Calculated longitudinal speed of sound, density and shear modulus of crystals that contain oxygen

This table summarizes longitudinal speed of sound, density and shear modulus of 9 crystals that contain oxygen, as computed at the PET-MAD-S 1.6 level with UPET.

| crystal | structure | longitudinal speed of sound (km/s) | density (g/cm³) | shear modulus (GPa) |
|---|---|---|---|---|
| TeSO6 | R-3 | 8.13 | 5.6 | 157.76 |
| W2MoO9 | Cmmm | 7.47 | 5.6 | 110.65 |
| Mg4Sb2O9 | P-3c1 | 7.46 | 5.0 | 92.78 |
| Zr3WO8 | P1 | 6.67 | 7.1 | 90.13 |
| NbWCO | Pmma | 5.59 | 11.4 | 84.91 |
| HfGe2SnO8 | I-4 | 6.54 | 7.6 | 81.68 |
| SrCaO2 | P4/nmm | 6.53 | 4.2 | 65.73 |
| TiWO5 | Cc | 5.46 | 6.5 | 62.54 |
| W2S3O3 | Fmmm | 6.49 | 5.6 | 60.16 |

In general, shear modulus and longitudinal speed of sound rise together in this set. Compared with SrCaO2, NbWCO has a higher shear modulus (84.91 GPa versus 65.73 GPa) and yet a lower longitudinal speed of sound (5.59 km/s versus 6.53 km/s).